The values in the following table, the elastic constant C11 and volume per atom of 7 crystals of space group P3m1 that contain sulfur, were obtained from PET-OMAD-S calculations in UPET.

| crystal | C11 (GPa) | volume per atom (Å³) |
|---|---|---|
| Hg6Te3Se2S | 61.6 | 31.09 |
| Sn2PbSe2S | 85.0 | 26.12 |
| Mg3TeS2 | 71.3 | 25.77 |
| Mg2Zn2Cd2Se5S | 75.4 | 24.93 |
| Mg3CdSe2S2 | 70.8 | 24.80 |
| ZnHgS2 | 89.4 | 22.09 |
| ZnBeS2 | 143.7 | 16.69 |

The largest volume per atom belongs to Hg6Te3Se2S (31.09 Å³) and the smallest to ZnBeS2 (16.69 Å³). On the whole, the volume per atom is smaller where the elastic constant C11 is higher, although the rule is not strict. Not every pair fits, however. Compared with Mg3CdSe2S2, Sn2PbSe2S has the higher elastic constant C11, 85.0 GPa against 70.8 GPa, and still its volume per atom of 26.12 Å³ is larger than the 24.80 Å³ of Mg3CdSe2S2. The mean volume per atom is 21.24 Å³ for the 3 crystals that contain zinc and 26.95 Å³ for those that do not.